**Table of formation energy, effective electron mass, band gap and volume per atom for crystals of space group Imm2**

Formation energy, effective electron mass, band gap and volume per atom of 15 crystals of space group Imm2, from PBEsol calculations in the unnamed plane-wave code.

| crystal | formation energy (eV/atom) | electron mass (mₑ) | band gap (eV) | volume per atom (Å³) |
|---|---|---|---|---|
| NaLi2C3 | 0.1724 | 0.834 | 3.3 | 14.28 |
| Na3LiCu4O4 | -1.0031 | 0.630 | 1.4 | 14.12 |
| SrHf2PbO6 | -2.9970 | 0.481 | 3.4 | 13.64 |
| Hf2SiGeO8 | -2.7581 | 0.409 | 2.4 | 10.59 |
| BaHf2PbO6 | -2.9962 | 0.406 | 3.6 | 14.28 |
| Na3LiAgBr2Cl3 | -1.4805 | 0.400 | 2.7 | 21.92 |
| Al2Ga2InP5 | -0.4231 | 0.342 | 1.3 | 21.23 |
| ScGa2N3 | -0.8979 | 0.299 | 2.4 | 12.29 |
| Al5AsP3N | -0.5677 | 0.269 | 1.2 | 18.30 |
| Mg2Zn2CdS5 | -1.0176 | 0.200 | 2.0 | 21.55 |
| Al2Ga2InN5 | -0.7763 | 0.188 | 1.5 | 11.74 |
| MgZn4S3O2 | -1.1876 | 0.172 | 0.8 | 16.13 |
| Zn3Te2Se | -0.4776 | 0.085 | 1.0 | 25.96 |
| Cd4HgS5 | -0.5537 | 0.082 | 0.6 | 24.83 |
| Al2Ga2InAs5 | -0.3271 | 0.050 | 0.6 | 23.77 |

Mostly, a crystal with a larger band gap also has a larger effective electron mass. Na3LiAgBr2Cl3 and Na3LiCu4O4 go against this. Na3LiAgBr2Cl3 has the larger band gap (2.7 eV against 1.4 eV) but a smaller effective electron mass (0.400 mₑ against 0.630 mₑ). Going down the group in Al2Ga2InN5 0.188 mₑ, Al2Ga2InP5 0.342 mₑ, Al2Ga2InAs5 0.050 mₑ, effective electron mass changes without a steady direction.